**Calculated volume per atom and band gap of crystals that contain oxygen**

For 14 crystals that contain oxygen, the volume per atom and band gap listed here were obtained from calculations with r2SCAN, carried out in VASP.

```
crystal            volume per atom (Å³)  band gap (eV)
LiCrO2 (C2/m)                       8.7           2.64
ZrHf2MoO8 (P-42m)                  10.8           1.87
Y2TiAlO6 (P4/mmm)                  10.8           0.00
CaRuO3 (P6_3/mmc)                  11.9           0.00
Al2FeRuO6 (C2/m)                   12.1           0.00
Sr2TiMoO6 (Fm-3m)                  12.3           0.00
BaCaTi2O6 (Pmm2)                   12.3           2.39
BaYFe2O5 (P4/mmm)                  12.8           0.00
LiVPO5 (C2/m)                      13.1           0.76
TaPbNO2 (P4/mmm)                   13.4           0.72
CrW2MoO12 (Imm2)                   13.9           0.34
WSnO5 (Pmm2)                       14.0           0.55
CaIrS2O (Cmcm)                     16.3           0.00
BaZrO3 (I4/m)                      17.3           3.72
```

The 3 crystals that contain barium have a mean band gap of 2.04 eV, while the remaining crystals have a mean of 0.63 eV. The values of the band gap and those of the volume per atom vary independently of one another, as far as this table shows.